For each of 9 films with (100) faces that contain oxygen, the file records the band gap and ionisation energy as calculated with PBEsol using VASP.

| crystal | crystal structure | film | band gap (eV) | ionisation energy (eV) |
|---|---|---|---|---|
| SnSiO4(100) | I-4 | 10.5 Å | 2.548 | 7.998 |
| SnO2(100) | Pbcn | 7.1 Å | 1.351 | 7.987 |
| HfTiO4(100) | C2 | 7.3 Å | 3.119 | 7.715 |
| PbO2(100) | rutile | 7.5 Å | 0.541 | 7.624 |
| TiO2(100) | P2_1/c | 9.4 Å | 2.319 | 7.610 |
| ScGaO3(100) | C2/m | 12.5 Å | 3.524 | 6.512 |
| ZrHfO4(100) | Pmmn | 7.2 Å | 3.534 | 5.898 |
| Bi2SO2(100) | Pnnm | 3.8 Å | 1.648 | 5.023 |
| Mg2Si2SeO5(100) | – | 12 Å, Se at the surface | 0.680 | 3.960 |

Across the set, ionisation energy ranges from 3.960 eV for Mg2Si2SeO5(100) to 7.998 eV for SnSiO4(100). The ionisation energy of a crystal here gives little indication of its band gap. HfTiO4(100) and PbO2(100) have nearly the same ionisation energy (7.715 eV and 7.624 eV) but clearly different values of band gap (3.119 eV and 0.541 eV).